I calculated the layer spacing and mean nearest-neighbour distance of 7 sheets that contain indium with CHGNet 0.3.0+D3(BJ) in the chgnet package. The results are in the table.

```
crystal,form,layer spacing (Å),mean nearest-neighbour distance (Å)
MgIn2Se4,2 layers,13.4979,2.59
InSe,2 layers,8.4393,2.67
GaInSe2,2 layers,8.2196,2.48
GaIn3Se4,2 layers,8.1838,2.57
GaInSeS,"parallel, Se over Ga",8.1098,2.50
InS,3 layers,8.0876,2.54
GaInS2,2 layers,7.9354,2.45
```

The layer spacing ranges from 7.9354 Å for GaInS2 to 13.4979 Å for MgIn2Se4. In most cases, the crystal with the larger layer spacing also has the larger mean nearest-neighbour distance. Not every pair follows the tendency. GaInSe2 has a larger layer spacing than InS (8.2196 Å against 8.0876 Å), yet its mean nearest-neighbour distance of 2.48 Å is smaller than the 2.54 Å of InS. Of the crystals, 4 contain gallium. Their mean layer spacing is 8.1121 Å, that of the others 10.0083 Å.